The table below lists mean nearest-neighbour distance and surface energy for 21 films with (11-20) faces, all calculated at the PET-OMat-S level with UPET.

<table>
<tr><th>crystal</th><th>crystal structure</th><th>film</th><th>mean nearest-neighbour distance (Å)</th><th>surface energy (J/m²)</th></tr>
<tr><td>Ti2CN(11-20)</td><td>R-3m</td><td>6.1 Å</td><td>1.9996</td><td>3.0</td></tr>
<tr><td>RuMo(11-20)</td><td>R-3m</td><td>6.9 Å</td><td>2.6132</td><td>2.5</td></tr>
<tr><td>CoRh(11-20)</td><td>WC type</td><td>7.8 Å</td><td>2.5030</td><td>2.4</td></tr>
<tr><td>MoP(11-20)</td><td>WC type</td><td>9.7 Å</td><td>2.4209</td><td>2.3</td></tr>
<tr><td>ZrNbSiB(11-20)</td><td>R3m</td><td>5.1 Å</td><td>2.3424</td><td>2.2</td></tr>
<tr><td>AlB2(11-20)</td><td>P6/mmm</td><td>9.0 Å</td><td>1.9233</td><td>2.0</td></tr>
<tr><td>ZrHf3(11-20)</td><td>P-6m2</td><td>8.0 Å</td><td>3.0501</td><td>1.8</td></tr>
<tr><td>MgZnO2(11-20)</td><td>R-3m</td><td>4.6 Å</td><td>2.0379</td><td>1.8</td></tr>
<tr><td>MoN(11-20)</td><td>WC type</td><td>5.7 Å</td><td>2.0908</td><td>1.7</td></tr>
<tr><td>Al4CuRu(11-20)</td><td>R-3m</td><td>4.1 Å</td><td>2.4584</td><td>1.3</td></tr>
<tr><td>AlCu(11-20)</td><td>R-3m</td><td>6.9 Å</td><td>2.5478</td><td>1.2</td></tr>
<tr><td>Cu4Ag3Pt(11-20)</td><td>R3m</td><td>5.4 Å</td><td>2.5783</td><td>1.2</td></tr>
<tr><td>AlBPN(11-20)</td><td>P3m1</td><td>9.5 Å</td><td>1.7255</td><td>1.2</td></tr>
<tr><td>FeSb(11-20)</td><td>NiAs type</td><td>8.0 Å</td><td>2.5581</td><td>1.1</td></tr>
<tr><td>NbS(11-20)</td><td>WC type</td><td>9.8 Å</td><td>2.5069</td><td>1.0</td></tr>
<tr><td>Si2Ge2SnC(11-20)</td><td>P3m1</td><td>5.7 Å</td><td>2.1932</td><td>1.0</td></tr>
<tr><td>GaAlP2(11-20)</td><td>P3m1</td><td>7.8 Å</td><td>2.3414</td><td>0.7</td></tr>
<tr><td>LuSi2(11-20)</td><td>P6/mmm</td><td>8.2 Å</td><td>2.5491</td><td>0.7</td></tr>
<tr><td>Ce2AsN(11-20)</td><td>R-3m</td><td>3.8 Å</td><td>2.3968</td><td>0.5</td></tr>
<tr><td>Al2Ga3Sb5(11-20)</td><td>R3m</td><td>8.8 Å</td><td>2.6813</td><td>0.5</td></tr>
<tr><td>GaInAsN(11-20)</td><td>P3m1</td><td>7.5 Å</td><td>2.0939</td><td>0.4</td></tr>
</table>

As far as this table goes, knowing the mean nearest-neighbour distance says little about the surface energy. Close in mean nearest-neighbour distance, at 2.5030 Å and 2.5491 Å, CoRh(11-20) and LuSi2(11-20) still lie well apart in surface energy, with 2.4 J/m² and 0.7 J/m².